The table below lists the maximum shift of a host atom and density of states near the Fermi level of 16 copper vacancies, all calculated with PBE in VASP.

```
crystal     crystal structure                                                                   defect  max. shift of a host atom (Å)  DOS within 0.4 eV of the Fermi level (states/eV per atom)
Mg2Cu3Au                 R-3m  Cu vacancy, −0.75% biaxial strain in the (0001) plane, cell of 23 atoms                          0.086                                                      0.366
MgCu2             cubic Laves                                             Cu vacancy, cell of 23 atoms                          0.053                                                      0.363
Al5CuWMo               P4/mmm                                             Cu vacancy, cell of 31 atoms                          0.022                                                      0.201
Al2Cu                  I4/mcm                                             Cu vacancy, cell of 23 atoms                          0.082                                                      0.373
Cu3P                    P-3c1                      Cu vacancy (next to 9 Cu and 3 P), cell of 23 atoms                          0.455                                                      0.190
MgCuSn           half-Heusler                                             Cu vacancy, cell of 23 atoms                          0.140                                                      0.355
Al7Cu                    R-3m                                             Cu vacancy, cell of 31 atoms                          0.066                                                      0.382
Co2Cu2SbAs               P4mm               Cu vacancy (next to 4 As, 4 Co and 1 Sb), cell of 23 atoms                          0.041                                                      0.681
Cu3Au              Cu3Au type                                             Cu vacancy, cell of 31 atoms                          0.063                                                      0.301
Al2NiCu                P4/mmm                                             Cu vacancy, cell of 31 atoms                          0.066                                                      0.267
Al6Cu2Ru                P-3m1                                             Cu vacancy, cell of 35 atoms                          0.656                                                      0.374
Al8Cu3Rh                   C2                     Cu vacancy (next to 8 Al and 2 Cu), cell of 35 atoms                          0.114                                                      0.384
AlCuRu                   Fmmm                                             Cu vacancy, cell of 23 atoms                          0.156                                                      0.657
SrCu2Sb2               P4/nmm                               Cu vacancy (5-fold site), cell of 29 atoms                          0.187                                                      0.331
MnAl4Cu                  I422                                             Cu vacancy, cell of 23 atoms                          0.100                                                      0.442
ZnBe4Cu                 F-43m                                             Cu vacancy, cell of 47 atoms                          0.079                                                      0.159
```

Comparing density of states near the Fermi level and maximum shift of a host atom in this table, no clear relation between the two appears.